The table below collects the electron affinity and ionisation energy of 11 films with (0001) faces, all of which were calculated at the PBEsol level with GPAW 26.7.0.

```
crystal           crystal structure                              film  electron affinity (eV)  ionisation energy (eV)
K3Sb(0001)                 P6_3/mmc                            21.4 Å                    1.90                    2.38
C(0001)                    P6_3/mmc                  12.5 Å, H-capped                    0.77                    3.16
Al3Ga10C2(0001)                   –           12 Å, Al at the surface                    3.42                    3.55
CaMg2Sb2(0001)                P-3m1                            22.4 Å                    2.86                    3.89
Ge(0001)                   P6_3/mmc                  20.0 Å, H-capped                    4.17                    4.23
Ge4H(0001)                        –  13 Å, H-capped, H at the surface                    4.11                    4.32
SiGe(0001)                 P6_3/mmc                   6.4 Å, H-capped                    3.35                    4.74
Si15Sb2N18(0001)                  –            7 Å, Sb at the surface                    3.76                    5.25
Si15As2N18(0001)                  –            7 Å, As at the surface                    4.19                    5.35
ZnSnO3(0001)                    R-3                             9.4 Å                    4.83                    6.96
GeO2(0001)                   P3_221                            19.0 Å                    4.98                    8.36
```

Of the crystals in the table, GeO2(0001) has the largest electron affinity, at 4.98 eV, while C(0001) has the smallest, at 0.77 eV. On the whole, the ionisation energy and the electron affinity rise together: where the ionisation energy is higher, the electron affinity is usually larger too. A counterexample is provided by SiGe(0001), whose ionisation energy is higher than that of Ge(0001) (4.74 eV against 4.23 eV) while its electron affinity is smaller (3.35 eV against 4.17 eV).